# Data brief: ionisation energy, electron affinity and minimum direct gap of films with (110) faces

Calculations with PBE in VASP 6.6.1 gave the ionisation energy, electron affinity and minimum direct gap of 9 films with (110) faces, which are listed in the table.

```
crystal,crystal structure,film,ionisation energy (eV),electron affinity (eV),minimum direct gap (eV)
LaH3(110),Fm-3m,7.9 Å,3.0,1.88,1.1
RbKAu2(110),Heusler,5.8 Å,3.5,2.42,1.2
BaTe(110),rock salt,12.5 Å,3.8,2.61,1.2
GaAs(110),zinc blende,4.1 Å,5.2,3.72,1.7
InSb(110),–,"12 Å, Sb at the surface",4.5,4.03,0.5
CdBiS2Br(110),C2/m,7.8 Å,6.2,4.19,2.0
AlSb(110),zinc blende,10.9 Å,4.8,4.26,1.2
TlAs(110),zinc blende,9.0 Å,4.7,4.41,0.3
AlAs(110),zinc blende,14.2 Å,5.3,4.44,1.4
```

The highest ionisation energy in the table belonged to CdBiS2Br(110) (6.2 eV), the lowest to LaH3(110) (3.0 eV). Where the ionisation energy was higher, the electron affinity was usually larger too. GaAs(110) and TlAs(110) went against this tendency. GaAs(110) had the higher ionisation energy (5.2 eV against 4.7 eV), yet its electron affinity (3.72 eV) was smaller than that of TlAs(110) (4.41 eV).